The table lists the mean nearest-neighbour distance and surface energy of 15 films with (10-10) faces, calculated with MACE-MPA-0 in MACE.

| crystal | crystal structure | film | mean nearest-neighbour distance (Å) | surface energy (J/m²) |
|---|---|---|---|---|
| Ti2NbAl3(10-10) | P-3m1 | 15.6 Å | 2.662 | 1.684 |
| NbMo2(10-10) | P-3m1 | 3.9 Å | 2.467 | 2.678 |
| SiO2(10-10) | P3_121 | 11.6 Å | 1.592 | 2.240 |
| TaSiC2(10-10) | P6_3mc | 13.9 Å | 1.931 | 1.391 |
| BeO(10-10) | wurtzite | 9.3 Å | 1.598 | 1.421 |
| MnFe2(10-10) | P-3m1 | 6.8 Å | 2.388 | 2.720 |
| CrBe2(10-10) | P6_3/mmc | 7.3 Å | 2.134 | 2.735 |
| Ru(10-10) | hcp | 11.7 Å | 2.641 | 2.873 |
| Zr6ZnSb2(10-10) | P-62m | 13.2 Å | 2.849 | 1.302 |
| Ni2Pd(10-10) | CdI2 type | 4.6 Å | 2.415 | 1.766 |
| InAs(10-10) | wurtzite | 15.1 Å | 2.654 | 0.442 |
| AlN(10-10) | wurtzite | 16.3 Å | 1.873 | 2.013 |
| NiRu(10-10) | R-3m | 5.3 Å | 2.510 | 2.370 |
| Sc2In(10-10) | P6_3/mmc | 8.6 Å | 2.975 | 1.245 |
| AlGa5N6(10-10) | P31m | 4.8 Å | 1.870 | 1.647 |

The highest surface energy belongs to Ru(10-10) (2.873 J/m²), the lowest to InAs(10-10) (0.442 J/m²). The mean nearest-neighbour distance does not follow the surface energy in any clear way here.